For 17 point defects in crystals that contain scandium, the defect formation energy, maximum shift of a host atom and outward shift of the neighbours were computed at the SevenNet-l3i5 level in SevenNet 0.13.0 and are listed here.

| crystal | crystal structure | defect | defect formation energy (eV) | max. shift of a host atom (Å) | mean outward shift of neighbours (Å) |
|---|---|---|---|---|---|
| Sc2Sb2Te3Se3 | – | Sb vacancy (3-fold site), sheet, cell of 19 atoms | 1.05 | 0.881 | 0.40 |
| MgScGaO4 | Imma | Ga vacancy, cell of 27 atoms | 8.04 | 0.341 | 0.29 |
| Ba2ScCuO4 | P4/mmm | Cu vacancy, cell of 31 atoms | 1.58 | 0.199 | 0.20 |
| ScSbTe2Se | – | Sb-on-Sc antisite, sheet, cell of 35 atoms | 2.57 | 0.212 | 0.19 |
| ScInN2 | R-3m | Sc vacancy, cell of 27 atoms | 5.94 | 0.187 | 0.18 |
| YSc2AlN4 | C2/m | Y-on-Al antisite, cell of 32 atoms | -1.40 | 0.168 | 0.15 |
| ScInCu2O4 | P-3m1 | In vacancy, cell of 31 atoms | 5.57 | 0.251 | 0.14 |
| ScTaO4 | Cmmm | O vacancy (next to 2 Sc and 1 Ta), cell of 23 atoms | 6.38 | 0.198 | 0.12 |
| ScAl2GaO6 | R3 | Sc vacancy, cell of 39 atoms | 11.94 | 0.199 | 0.10 |
| ScAlIn2O4 | P-3m1 | In-on-Sc antisite, cell of 32 atoms | 5.32 | 0.066 | 0.07 |
| Sc5InN6 | P-3m1 | In-on-Sc antisite (site 1 of 3), cell of 36 atoms | 4.62 | 0.059 | 0.04 |
| Sc6In2O | Fm-3m | O vacancy, cell of 35 atoms | 6.70 | 0.012 | -0.01 |
| ScRu2 | P6_3/mmc | Ru vacancy (site 2 of 2), cell of 35 atoms | 1.61 | 0.045 | -0.01 |
| ScTaFeCo | P4mm | Co-on-Ta antisite, cell of 32 atoms | 1.18 | 0.111 | -0.06 |
| ScGaO3 | Cm | Ga-on-Sc antisite (6-fold site), cell of 30 atoms | 4.42 | 0.111 | -0.08 |
| ScGa2InO6 | R3 | Ga-on-In antisite, cell of 40 atoms | -0.45 | 0.157 | -0.12 |
| ScSe | NiAs type | Se vacancy, cell of 35 atoms | 1.19 | 0.190 | -0.16 |

We found no clear connection between the defect formation energy and the outward shift of the neighbours of these crystals. We split the table into the 9 crystals that contain oxygen and the rest. Their mean defect formation energies were 5.50 eV and 2.10 eV.

Each defect was neutral, and atoms were exchanged with the pure elements in computing its energy.